Using VASP with PBEsol, we computed the minimum direct gap, effective hole mass and mean nearest-neighbour distance of 6 crystals of four elements. The table gives the values.

```
crystal             minimum direct gap (eV)  hole mass (mₑ)  mean nearest-neighbour distance (Å)
Sr2MoPbO6 (Fm-3m)                       0.4             0.3                                2.176
Al4Ga4SbP7 (Pm)                         0.4             0.2                                2.373
NaAsTeSe (P3m1)                         0.7             0.2                                2.651
BaCaLi2As2 (P-3m1)                      0.8             0.2                                2.807
CuSbC2O6 (R-3)                          1.0             2.5                                1.491
CaCdC2O6 (R-3)                          4.3             1.9                                1.500
```

In most cases, the crystals with the larger mean nearest-neighbour distance showed the smaller effective hole mass. BaCaLi2As2 came out with the largest mean nearest-neighbour distance, 2.807 Å, while CuSbC2O6 had the smallest mean nearest-neighbour distance, 1.491 Å.